**Films that contain nitrogen: density of states near the Fermi level and work function**

Values: density of states near the Fermi level and work function of 20 films that contain nitrogen, obtained from PBE calculations run in Quantum ESPRESSO 7.5.

```json
[
  {"crystal": "NbVCN(11-20)", "crystal structure": "P3m1", "film": "7.3 Å", "DOS within 0.2 eV of the Fermi level (states/eV per atom)": 0.8, "work function (eV)": 3.9},
  {"crystal": "ZrTiN2(10-10)", "crystal structure": "R-3m", "film": "5.4 Å", "DOS within 0.2 eV of the Fermi level (states/eV per atom)": 0.6, "work function (eV)": 3.8},
  {"crystal": "Nb2MoCN2(11-20)", "crystal structure": "P-6m2", "film": "7.4 Å", "DOS within 0.2 eV of the Fermi level (states/eV per atom)": 0.6, "work function (eV)": 4.1},
  {"crystal": "In5As3N2(001)", "crystal structure": "–", "film": "14 Å, N at the surface", "DOS within 0.2 eV of the Fermi level (states/eV per atom)": 0.7, "work function (eV)": 4.5},
  {"crystal": "Zr4C3N(11-20)", "crystal structure": "R-3m", "film": "8.3 Å", "DOS within 0.2 eV of the Fermi level (states/eV per atom)": 0.3, "work function (eV)": 3.3},
  {"crystal": "Hf4CN(100)", "crystal structure": "Cmmm", "film": "3.8 Å", "DOS within 0.2 eV of the Fermi level (states/eV per atom)": 1.0, "work function (eV)": 3.9},
  {"crystal": "B4AsPN2(11-20)", "crystal structure": "P3m1", "film": "4.4 Å", "DOS within 0.2 eV of the Fermi level (states/eV per atom)": 0.1, "work function (eV)": 5.2},
  {"crystal": "Zr4CN3(11-20)", "crystal structure": "R-3m", "film": "6.5 Å", "DOS within 0.2 eV of the Fermi level (states/eV per atom)": 0.5, "work function (eV)": 3.1},
  {"crystal": "Zr2HfN3(100)", "crystal structure": "P2_1/m", "film": "16.8 Å", "DOS within 0.2 eV of the Fermi level (states/eV per atom)": 0.4, "work function (eV)": 3.8},
  {"crystal": "Ta2NbN3(10-10)", "crystal structure": "P-62c", "film": "9.1 Å", "DOS within 0.2 eV of the Fermi level (states/eV per atom)": 0.5, "work function (eV)": 4.5},
  {"crystal": "Hf4N3(100)", "crystal structure": "I4/mmm", "film": "6.8 Å", "DOS within 0.2 eV of the Fermi level (states/eV per atom)": 0.6, "work function (eV)": 2.8},
  {"crystal": "TaNbN2(11-20)", "crystal structure": "P-6m2", "film": "5.9 Å", "DOS within 0.2 eV of the Fermi level (states/eV per atom)": 0.6, "work function (eV)": 4.2},
  {"crystal": "ZrNb2N3(11-20)", "crystal structure": "–", "film": "9 Å, Zr at the surface", "DOS within 0.2 eV of the Fermi level (states/eV per atom)": 0.5, "work function (eV)": 3.6},
  {"crystal": "TaN(10-10)", "crystal structure": "–", "film": "8 Å, Ta at the surface", "DOS within 0.2 eV of the Fermi level (states/eV per atom)": 0.4, "work function (eV)": 4.3},
  {"crystal": "ZrHfN(100)", "crystal structure": "Pmn2_1", "film": "6.6 Å", "DOS within 0.2 eV of the Fermi level (states/eV per atom)": 0.9, "work function (eV)": 3.2},
  {"crystal": "TaW2N3(10-10)", "crystal structure": "P-62c", "film": "8.7 Å", "DOS within 0.2 eV of the Fermi level (states/eV per atom)": 0.5, "work function (eV)": 4.4},
  {"crystal": "Hf5C2N3(100)", "crystal structure": "R-3m", "film": "11.1 Å", "DOS within 0.2 eV of the Fermi level (states/eV per atom)": 0.3, "work function (eV)": 4.8},
  {"crystal": "ZrHfTi2N4(11-20)", "crystal structure": "R-3m", "film": "4.7 Å", "DOS within 0.2 eV of the Fermi level (states/eV per atom)": 0.6, "work function (eV)": 3.3},
  {"crystal": "Nb2VCN2(001)", "crystal structure": "I4/mmm", "film": "20.0 Å", "DOS within 0.2 eV of the Fermi level (states/eV per atom)": 0.5, "work function (eV)": 3.0},
  {"crystal": "CaN2(100)", "crystal structure": "I4/mmm", "film": "7.2 Å", "DOS within 0.2 eV of the Fermi level (states/eV per atom)": 0.5, "work function (eV)": 2.5}
]
```

Sorting by density of states near the Fermi level gives no clear order in work function. The work function ranges from 2.5 eV for CaN2(100) to 5.2 eV for B4AsPN2(11-20).